**Results for crystals with the fluorite structure that contain oxygen: band gap, lattice parameter a and formation energy**

Here we collect 9 crystals with the fluorite structure that contain oxygen and their band gap, lattice parameter a and formation energy. Every value was calculated with r2SCAN, using VASP.

| crystal | band gap (eV) | a (Å) | formation energy (eV/atom) |
|---|---|---|---|
| AuO2 | 0.000 | 5.138 | 0.495 |
| IrO2 | 0.000 | 4.927 | -0.510 |
| BiO2 | 0.000 | 5.458 | -0.954 |
| RuO2 | 0.942 | 4.803 | -1.076 |
| SiO2 | 2.675 | 4.531 | -1.714 |
| NbO2 | 0.000 | 4.972 | -2.594 |
| ZrO2 | 3.872 | 5.090 | -3.748 |
| CeO2 | 2.159 | 5.436 | -3.778 |
| HfO2 | 4.364 | 5.032 | -3.848 |

There is a rough trend that the formation energy is lower where the band gap is larger. RuO2 and NbO2 do not follow this. The band gap of RuO2 is larger (0.942 eV versus 0.000 eV), but its formation energy of -1.076 eV/atom is higher than the -2.594 eV/atom of NbO2.